### Calculated formation energy, Fermi velocity and elastic constant C11 of crystals that contain niobium

This table gives calculated values, not measured ones: the formation energy, Fermi velocity and elastic constant C11 of 6 crystals that contain niobium, obtained with PBEsol in SIESTA. The formula alone fixes the mean atomic mass, so this column is not a calculated result.

```
crystal           formation energy (eV/atom)  mean Fermi velocity (×10⁵ m/s)  C11 (GPa)  mean atomic mass (u)
TaNb (CsCl type)                       0.002                             5.7      282.8                136.93
NbMo (CsCl type)                      -0.130                             8.7      412.0                 94.43
Nb2SiN (P4/mmm)                       -0.363                             5.6      338.0                 56.98
NbVC2 (P4/mmm)                        -0.538                             5.2      595.5                 41.97
ZrNbC2 (P4/mmm)                       -0.824                             6.7      528.6                 52.04
ZrNbCN (P4/mmm)                       -1.369                             7.9      546.5                 52.54
```

A higher mean atomic mass tends to go with a lower elastic constant C11 in this table. NbMo departs from this tendency: its mean atomic mass is higher than that of Nb2SiN (94.43 u against 56.98 u), yet its elastic constant C11 is higher (412.0 GPa against 338.0 GPa). NbVC2 has the highest elastic constant C11 in the table, at 595.5 GPa, and TaNb the lowest, at 282.8 GPa.